Lattice parameter c, effective electron mass and c-axis lattice thermal conductivity at 300 K across crystals of space group I4_1/amd

Here are lattice parameter c, effective electron mass and c-axis lattice thermal conductivity at 300 K for 10 crystals of space group I4_1/amd. None of these are measured. They were calculated with PBEsol in VASP 6.6.1.

```
crystal	c (Å)	electron mass (mₑ)	c-axis lattice thermal conductivity at 300 K (W/(m K))
YInN2	9.27	0.2	9
GeO2	9.11	0.3	29
ScInN2	9.08	0.2	11
LiGaO2	8.52	0.3	8
SiO2	8.47	0.4	80
BiVO4	6.41	1.2	3
YVO4	6.25	1.1	10
ZrSiO4	5.99	3.1	23
LuPO4	5.95	0.5	17
InPO4	5.91	0.3	9
```

There is no clear link between effective electron mass and c-axis lattice thermal conductivity at 300 K in these data. The c-axis lattice thermal conductivity at 300 K ranges from 3 W/(m K) for BiVO4 to 80 W/(m K) for SiO2.